Each row is one of 8 point defects in crystals that contain tin, and the columns give the maximum shift of a host atom, outward shift of the neighbours and defect formation energy. The numbers are calculated, using PET-OMAD-S+D3(BJ) as implemented in UPET 0.3.1.

| crystal | crystal structure | defect | max. shift of a host atom (Å) | mean outward shift of neighbours (Å) | defect formation energy (eV) |
|---|---|---|---|---|---|
| Si5SnC6 | P3m1 | Si-on-Sn antisite, cell of 48 atoms | 0.24 | -0.19 | -3.20 |
| Si3Ge4Sn3 | R3m | Sn-on-Si antisite (next to 4 Sn), cell of 30 atoms | 0.18 | 0.16 | 0.07 |
| ZrPtSn2Se4S4 | – | Sn vacancy, sheet, cell of 35 atoms | 1.06 | -0.21 | 3.35 |
| SnBiSbTe4 | – | Te vacancy (next to 3 Sb and 3 Sn), sheet, cell of 27 atoms | 0.48 | -0.27 | 1.77 |
| GeSnSeS3 | C2/m | S vacancy (next to 2 Ge and 1 Sn), cell of 23 atoms | 0.70 | 0.09 | 1.69 |
| GeSnO4 | Cmmm | Ge-on-Sn antisite, cell of 24 atoms | 0.13 | -0.10 | 0.13 |
| Si7SnC8 | Cm | Si vacancy (site 5 of 7), cell of 31 atoms | 0.76 | 0.37 | 7.63 |
| Sn2SeS3 | Cm | Sn vacancy (next to 5 S and 1 Se), +0.75% biaxial strain in the (100) plane, cell of 35 atoms | 0.99 | 0.16 | 3.20 |

Of all the crystals here, the Si vacancy in Si7SnC8 has the highest defect formation energy, at 7.63 eV, and the Si-on-Sn antisite in Si5SnC6 has the lowest, at -3.20 eV. Roughly speaking, the crystals that have the higher defect formation energy are also the ones with the larger maximum shift of a host atom, though there are exceptions. Not every pair fits. For the Ge-on-Sn antisite in GeSnO4 the defect formation energy is 0.13 eV and for the Si-on-Sn antisite in Si5SnC6 it is -3.20 eV, so the Ge-on-Sn antisite in GeSnO4 is ahead there. Its maximum shift of a host atom, however, is smaller: 0.13 Å for the Ge-on-Sn antisite in GeSnO4, 0.24 Å for the Si-on-Sn antisite in Si5SnC6.

We treat the defects as neutral, and the energies refer to exchanging atoms with the pure elements.